Here are 6 crystals of space group P-1 that contain oxygen, each with its lattice parameter a and lattice parameter b as calculated by rev-vdW-DF2. The calculations were run in VASP. It is worth keeping in mind that such calculations cannot tell whether every one of these crystals can be produced. Some of them are known only from theory.

```json
[
  {"crystal": "CuSiH12N2O6", "a (Å)": 4.62, "b (Å)": 5.27},
  {"crystal": "CuGeH12N2O6", "a (Å)": 4.70, "b (Å)": 5.38},
  {"crystal": "AuO2F6", "a (Å)": 4.81, "b (Å)": 5.00},
  {"crystal": "CuSnH12N2O6", "a (Å)": 4.82, "b (Å)": 5.55},
  {"crystal": "CuPbH12N2O6", "a (Å)": 4.85, "b (Å)": 5.72},
  {"crystal": "GePb5O8", "a (Å)": 5.29, "b (Å)": 5.53}
]
```

There is a general tendency in the table for a larger lattice parameter a to go along with a larger lattice parameter b. One exception is AuO2F6. Its lattice parameter a of 4.81 Å is larger than the 4.62 Å of CuSiH12N2O6, but its lattice parameter b, at 5.00 Å, is smaller than that of CuSiH12N2O6, at 5.27 Å.